This table covers 7 films that contain oxygen. For each it gives electron affinity, band gap and ionisation energy, as calculated with PBEsol using Quantum ESPRESSO. Before these calculations, all crystal structures had been relaxed with r2SCAN.

| crystal | crystal structure | film | electron affinity (eV) | band gap (eV) | ionisation energy (eV) |
|---|---|---|---|---|---|
| TiO2(010) | Pbcn | 11.2 Å | 4.5 | 2.62 | 7.11 |
| NaCNO(11-20) | R3m | 3.5 Å | 1.6 | 4.98 | 6.63 |
| NaNO2(110) | Imm2 | 15.2 Å | 3.3 | 2.34 | 5.67 |
| Li2O(111) | antifluorite | 10.5 Å | 0.9 | 3.01 | 3.92 |
| Al2O3(100) | C2/m | 17.4 Å | 2.4 | 4.40 | 6.82 |
| SiO2(110) | C222_1 | 13.2 Å | 4.5 | 1.79 | 6.33 |
| HfSiO4(010) | Cmmm | 6.6 Å | 5.1 | 2.18 | 7.28 |

At 4.98 eV, the band gap of NaCNO(11-20) is the largest here. The band gap of SiO2(110), 1.79 eV, is the smallest. In general, the larger the band gap, the smaller the electron affinity. This does not hold for TiO2(010) and NaNO2(110). TiO2(010) has the larger band gap of the two, 2.62 eV against 2.34 eV. Its electron affinity of 4.5 eV is larger than the 3.3 eV of NaNO2(110).